We ran PBE calculations in CP2K 2026.2 for 15 chlorine-doped crystals. The table shows the resulting density of states near the Fermi level and substitution energy.

| crystal | crystal structure | defect | DOS within 0.4 eV of the Fermi level (states/eV per atom) | substitution energy (eV) |
|---|---|---|---|---|
| YB2C2 | P4/mbm | Cl-doped, cell of 30 atoms | 0.13 | 5.200 |
| Y2C2IBr | – | Cl-doped, sheet, cell of 24 atoms | 0.24 | −0.308 |
| Hf3TaC4 | R-3m | Cl-doped, cell of 32 atoms | 0.24 | 1.764 |
| HfTaC2 | R-3m | Cl-doped, cell of 28 atoms | 0.25 | 2.385 |
| YB2 | P6/mmm | Cl-doped, −1% biaxial strain in the (0001) plane, cell of 24 atoms | 0.26 | 0.990 |
| ZrHfN2 | P-1 | Cl-doped, cell of 32 atoms | 0.33 | 4.559 |
| NbMoCN | P3m1 | Cl-doped, cell of 36 atoms | 0.39 | 4.275 |
| CoPdO2 | R-3m | Cl-doped, cell of 28 atoms | 0.39 | 2.926 |
| Ti3NbAl2C2 | P3m1 | Cl-doped, cell of 32 atoms | 0.42 | 1.520 |
| HfTiN2 | P4/mmm | Cl-doped, +2% biaxial strain in the (001) plane, cell of 32 atoms | 0.42 | 5.152 |
| Hf2W2C3 | R-3m | Cl-doped, cell of 28 atoms | 0.47 | 3.405 |
| TiNbInC | P-6m2 | Cl-doped, cell of 32 atoms | 0.50 | 2.902 |
| Zr6CN3 | R3 | Cl-doped, cell of 40 atoms | 0.50 | 2.337 |
| TaVC | P3m1 | Cl-doped, cell of 27 atoms | 0.58 | 3.225 |
| LaRu3B2 | P6/mmm | Cl-doped, cell of 36 atoms | 0.70 | 2.337 |

The density of states near the Fermi level is highest for Cl-doped LaRu3B2 (0.70 states/eV per atom) and lowest for Cl-doped YB2C2 (0.13 states/eV per atom). The density of states near the Fermi level does not tell you much about the substitution energy here. We see no clear trend. Take the 3 crystals that contain yttrium. On average, their density of states near the Fermi level is 0.21 states/eV per atom. The other crystals average 0.43 states/eV per atom.

We treat neutral defects only. The energies assume exchange of atoms with the pure elements.